**Films with (11-20) faces compared by surface energy and band gap**

Below are calculated values of surface energy and band gap for 7 films with (11-20) faces. The calculations used LDA in GPAW 26.7.0.

| crystal | crystal structure | film | surface energy (J/m²) | band gap (eV) |
|---|---|---|---|---|
| MgTiB4(11-20) | P6/mmm | 6.0 Å | 3.743 | 0.000 |
| TiWCN(11-20) | P3m1 | 5.7 Å | 3.559 | 0.000 |
| InAlN2(11-20) | R-3m | 6.1 Å | 2.035 | 0.000 |
| Si3GeSnC3(11-20) | P3m1 | 6.7 Å | 1.153 | 0.370 |
| Al2BiAs(11-20) | R3m | 6.3 Å | 0.646 | 0.000 |
| Ga2BiAs(11-20) | R3m | 4.2 Å | 0.465 | 1.072 |
| Cd2TeS(11-20) | P3m1 | 8.6 Å | 0.299 | 1.478 |

Sorting by band gap roughly sorts by surface energy in the opposite direction. The match is not exact. Compare Si3GeSnC3(11-20) with Al2BiAs(11-20). The band gap of Si3GeSnC3(11-20) is larger, at 0.370 eV versus 0.000 eV. Its surface energy, at 1.153 J/m² versus 0.646 J/m², is higher all the same. MgTiB4(11-20) has the highest surface energy in the table, at 3.743 J/m². Cd2TeS(11-20) has the lowest, at 0.299 J/m².